## Computed work function and density of states near the Fermi level of films that contain magnesium

The calculations covered 6 films that contain magnesium. They were done in SIESTA 5.4.2 with LDA. The table records the work function and density of states near the Fermi level for each. The geometries came from an earlier relaxation with r2SCAN.

```
crystal	crystal structure	film	work function (eV)	DOS within 0.2 eV of the Fermi level (states/eV per atom)
MgGaAu2(10-10)	P6_3/mmc	11.4 Å	4.2	0.344
Mg2TaPt3(101)	P4/mmm	11.1 Å	4.2	0.447
BaMg2(10-10)	P6_3/mmc	11.3 Å	1.3	0.882
BaMg2Ge2(100)	I4/mmm	4.6 Å	2.0	0.263
MgZn2(10-10)	P6_3/mmc	4.5 Å	3.4	0.294
Mg3Sn(0001)	P6_3/mmc	10.3 Å	3.5	0.343
```

The density of states near the Fermi level was highest for BaMg2(10-10) (0.882 states/eV per atom) and lowest for BaMg2Ge2(100) (0.263 states/eV per atom). In these crystals, the work function did not follow the density of states near the Fermi level in any clear way.